For 11 crystals of four elements, the formation energy and mean nearest-neighbour distance given here were computed with r2SCAN+rVV10, using the unnamed code.

```
crystal             formation energy (eV/atom)  mean nearest-neighbour distance (Å)
Ga2GeSb2Te7 (P3m1)                     -0.1398                                2.890
Ge4TeSe2S (Pm)                         -0.1706                                2.524
In3SbAsP (Imm2)                        -0.2697                                2.640
In8MoSe6S (P3m1)                       -0.3969                                2.621
HfPtTe2Se2 (P3m1)                      -0.8211                                2.666
AlGa2InO6 (R3)                         -2.3505                                1.927
HfAl2PbO6 (R32)                        -2.8460                                1.966
Sc3AlGa4O12 (P1)                       -2.8925                                1.870
CaTi2SnO6 (P4mm)                       -2.9701                                1.958
Sr3Ta2NbO9 (P-3m1)                     -3.1829                                2.164
YScAl2O6 (R3)                          -3.5142                                1.965
```

At -0.1398 eV/atom, the formation energy of Ga2GeSb2Te7 is the highest listed, whereas that of YScAl2O6, at -3.5142 eV/atom, is the lowest. Sorting the table by formation energy shows the mean nearest-neighbour distance changing in the same direction in most cases, if not in all.

Not every pair follows it, however. For AlGa2InO6 the formation energy is -2.3505 eV/atom and for Sr3Ta2NbO9 it is -3.1829 eV/atom, so AlGa2InO6 has the higher formation energy, but its mean nearest-neighbour distance of 1.927 Å is smaller than the 2.164 Å found for Sr3Ta2NbO9. Separating out the 6 crystals that contain oxygen gives a mean formation energy of -2.9594 eV/atom for that group and -0.3596 eV/atom for the remainder.